Table of computed band gap and formation energy for crystals that contain hafnium

Below we give the band gap and formation energy for 7 crystals that contain hafnium, as calculated with r2SCAN+rVV10 in the unnamed plane-wave code. The mean atomic mass does not come from the calculations but follows directly from the formula.

| crystal | band gap (eV) | formation energy (eV/atom) | mean atomic mass (u) |
|---|---|---|---|
| HfMoTe2Se2 (P3m1) | 0.0 | −0.71 | 114.60 |
| HfGaAs2F (P-6m2) | 0.0 | −1.03 | 83.41 |
| Zr2Hf3Se10 (P-3m1) | 0.7 | −1.56 | 100.51 |
| ZrHf2Se6 (P-3m1) | 0.7 | −1.55 | 102.45 |
| HfSe2 (CdI2 type) | 0.8 | −1.55 | 112.14 |
| MgHfAl2O6 (R32) | 4.5 | −3.30 | 35.28 |
| Hf2SiGeO8 (I-4) | 5.2 | −3.17 | 48.81 |

- For the 4 entries that contain selenium, the average band gap comes to 0.6 eV, while the remaining entries average 3.2 eV.
- A higher formation energy mostly goes with a smaller band gap in this set.
- HfSe2 and Zr2Hf3Se10 illustrate a departure: the formation energy is −1.55 eV/atom for HfSe2 and −1.56 eV/atom for Zr2Hf3Se10, but the band gap of HfSe2 (0.8 eV) is larger than that of Zr2Hf3Se10 (0.7 eV).